Below are mean nearest-neighbour distance, formation energy, lattice parameter c and band gap for 11 crystals of space group Pmc2_1 that contain nitrogen. All numbers come from our own PBE calculations in VASP 6.6.1.

| crystal | mean nearest-neighbour distance (Å) | formation energy (eV/atom) | c (Å) | band gap (eV) |
|---|---|---|---|---|
| In2PN | 2.30 | 0.02 | 6.345 | 0.0 |
| TaWN2 | 2.21 | -0.62 | 5.051 | 0.0 |
| AlGaSbN | 2.15 | -0.19 | 6.513 | 0.0 |
| AlGaAsN | 2.10 | -0.43 | 5.878 | 0.0 |
| Ta2NbN3 | 2.09 | -1.18 | 5.235 | 0.0 |
| AlGaPN | 2.07 | -0.55 | 5.763 | 0.7 |
| TaNbN2 | 2.05 | -0.80 | 5.679 | 0.0 |
| YGaN2 | 2.04 | -0.91 | 5.288 | 1.2 |
| Al2PN | 2.04 | -0.83 | 5.651 | 0.6 |
| ScGaN2 | 2.00 | -1.01 | 5.223 | 2.4 |
| InAlN2 | 1.97 | -0.62 | 5.424 | 1.3 |

The lattice parameter c spans from 5.051 Å for TaWN2 to 6.513 Å for AlGaSbN. We see a general tendency for a higher formation energy to go with a larger lattice parameter c.

TaWN2 and YGaN2 do not fit the tendency. With the higher formation energy (-0.62 eV/atom against -0.91 eV/atom), TaWN2 still has the smaller lattice parameter c (5.051 Å against 5.288 Å). Replacing one element by the next heavier member of its group raises the lattice parameter c each time: AlGaPN 5.763 Å, AlGaAsN 5.878 Å, AlGaSbN 6.513 Å.